# The electron affinity and ionisation energy of films that contain germanium

Each row of the table is one of 7 films that contain germanium. The electron affinity and ionisation energy are given for each. The calculations used PBEsol+D3(BJ) and were run in VASP. All structures had already been relaxed with PBEsol. The calculations here used those structures.

```
crystal         crystal structure              film  electron affinity (eV)  ionisation energy (eV)
SiGe3Sn2(010)                  Cm   4.2 Å, H-capped                   3.190                    4.89
GeSn(11-20)                  P3m1   4.3 Å, H-capped                   3.412                    4.92
MgGeN2(100)                Pna2_1            13.7 Å                   3.449                    4.89
Si2GeN4(001)               P2_1/m            13.6 Å                   4.155                    7.28
Ge2Sn(10-11)                P-3m1  10.3 Å, H-capped                   4.313                    4.40
SiGe2Pb(11-20)                R3m             4.2 Å                   4.422                    4.70
GeS2(110)                   I-42d            13.8 Å                   4.641                    6.64
```

Look at the electron affinity and ionisation energy columns side by side. No clear trend appears in this set. For GeS2(110) the electron affinity is 4.641 eV. No crystal in the table goes above that. For SiGe3Sn2(010) it is 3.190 eV, and none goes below.